### Crystals of space group I4/mmm: density of states near the Fermi level and net spin moment per atom

The following 12 crystals of space group I4/mmm are listed with their density of states near the Fermi level and net spin moment per atom, as calculated in SIESTA with PBEsol. Before these calculations, all structures had been relaxed with PBE. Mean atomic masses are taken from the formulas, not from the calculations.

| crystal | DOS within 0.2 eV of the Fermi level (states/eV per atom) | net moment per atom (μB) | mean atomic mass (u) |
|---|---|---|---|
| LaMnPb2 | 0.749 | 1.004 | 152.06 |
| BaMnPb2 | 0.804 | 0.977 | 151.67 |
| SrMnPb2 | 0.758 | 0.954 | 139.24 |
| CaMnPb2 | 0.784 | 0.952 | 127.35 |
| Co3Pd2Pt2 | 1.158 | 0.914 | 111.40 |
| Fe2Cu3Pt2 | 0.556 | 0.880 | 98.93 |
| FeNi3 | 1.021 | 1.166 | 57.98 |
| Fe2Co3 | 0.738 | 2.126 | 57.70 |
| TiCo3 | 1.267 | 0.769 | 56.17 |
| AlCo2Cu2 | 1.090 | 0.288 | 54.39 |
| Ca2CrO4 | 0.343 | 0.278 | 28.02 |
| MgTi2O4 | 0.556 | 0.285 | 26.29 |

Net spin moment per atom: maximum 2.126 μB (Fe2Co3), minimum 0.278 μB (Ca2CrO4). Net spin moment per atom and mean atomic mass tend to rise together: where net spin moment per atom is larger, mean atomic mass is mostly higher. Compare Fe2Co3 and SrMnPb2: net spin moment per atom 2.126 μB against 0.954 μB, mean atomic mass 57.70 u against 139.24 u. Here the larger net spin moment per atom comes with a mean atomic mass that is lower. The same departure occurs for FeNi3 relative to CaMnPb2: with net spin moment per atom at 1.166 μB against 0.952 μB, the mean atomic mass of FeNi3 is lower, at 57.98 u against 127.35 u. The 3 crystals that contain iron have a mean net spin moment per atom of 1.391 μB, the others one of 0.713 μB. Down one group, with the other element fixed, the net spin moment per atom increases step by step: CaMnPb2 0.952 μB, SrMnPb2 0.954 μB, BaMnPb2 0.977 μB.